### Computed density and mean nearest-neighbour distance for crystals of four elements

The table below lists the density and mean nearest-neighbour distance of 16 crystals of four elements, calculated at the PBEsol level with SIESTA 5.4.2.

| crystal | structure | density (g/cm³) | mean nearest-neighbour distance (Å) |
|---|---|---|---|
| Li2AlBS4 | I-4 | 2.1 | 2.11 |
| Cd2Cu2AsP | P-6m2 | 7.3 | 2.53 |
| Zn2InCuS4 | I-42m | 4.5 | 2.33 |
| GaAg3Pd3Sb | R3m | 10.5 | 2.69 |
| TaNbW2O8 | Cmm2 | 9.4 | 1.99 |
| InHgSnO4 | Pmc2_1 | 8.5 | 2.18 |
| GaIn3Sb3As | Amm2 | 5.5 | 2.67 |
| CdSnTeSe | Pmm2 | 6.5 | 2.84 |
| LiLaAg4Ge4 | P4mm | 7.0 | 2.69 |
| Al2WMoN4 | P3m1 | 7.3 | 1.90 |
| AlIn6As2P5 | I4mm | 5.7 | 2.64 |
| CoCu2AuSn4 | P3m1 | 9.5 | 2.59 |
| TiTaAl9W | Fmm2 | 5.9 | 2.68 |
| SiGeN2O | P2_1 | 3.8 | 1.71 |
| ZrHfW2O8 | C222 | 8.5 | 2.00 |
| Ba2Cu3Cl2O4 | I4/mmm | 4.7 | 2.30 |

Among the crystals in the table, GaAg3Pd3Sb has the highest density (10.5 g/cm³), whereas Li2AlBS4 has the lowest (2.1 g/cm³). Within this table, the mean nearest-neighbour distance and the density show no clear relation to each other. GaAg3Pd3Sb and GaIn3Sb3As are almost equal in mean nearest-neighbour distance, at 2.69 Å and 2.67 Å, but their densities of 10.5 g/cm³ and 5.5 g/cm³ are clearly distinct.